### Mean nearest-neighbour distance and density of crystals of two elements

The table below contains 11 crystals of two elements. For each of them it gives the mean nearest-neighbour distance and density, which were calculated with PBE using GPAW.

```json
[
  {"crystal": "Mg2Zn", "structure": "R32", "mean nearest-neighbour distance (Å)": 2.983, "density (g/cm³)": 3.195},
  {"crystal": "Pd2Rh", "structure": "CdI2 type", "mean nearest-neighbour distance (Å)": 2.739, "density (g/cm³)": 11.738},
  {"crystal": "PdGe", "structure": "NiAs type", "mean nearest-neighbour distance (Å)": 2.585, "density (g/cm³)": 8.612},
  {"crystal": "WGe2", "structure": "I4/mmm", "mean nearest-neighbour distance (Å)": 2.703, "density (g/cm³)": 11.811},
  {"crystal": "ZrH2", "structure": "fluorite", "mean nearest-neighbour distance (Å)": 2.078, "density (g/cm³)": 5.606},
  {"crystal": "Cu2Pt", "structure": "CdI2 type", "mean nearest-neighbour distance (Å)": 2.591, "density (g/cm³)": 13.218},
  {"crystal": "ZnAl", "structure": "WC type", "mean nearest-neighbour distance (Å)": 2.813, "density (g/cm³)": 4.769},
  {"crystal": "NbP2", "structure": "C2/m", "mean nearest-neighbour distance (Å)": 2.470, "density (g/cm³)": 5.329},
  {"crystal": "AuPd", "structure": "P4/mmm", "mean nearest-neighbour distance (Å)": 2.867, "density (g/cm³)": 15.070},
  {"crystal": "Cu2Se", "structure": "antifluorite", "mean nearest-neighbour distance (Å)": 2.533, "density (g/cm³)": 6.837},
  {"crystal": "Al2Se3", "structure": "C2/m", "mean nearest-neighbour distance (Å)": 2.441, "density (g/cm³)": 4.226}
]
```

The mean nearest-neighbour distance does not follow the density in any clear way here. The highest density in the table belongs to AuPd, at 15.070 g/cm³. The lowest belongs to Mg2Zn, at 3.195 g/cm³.

The densities here are likely slightly too low, since PBE usually gives volumes slightly larger than measured.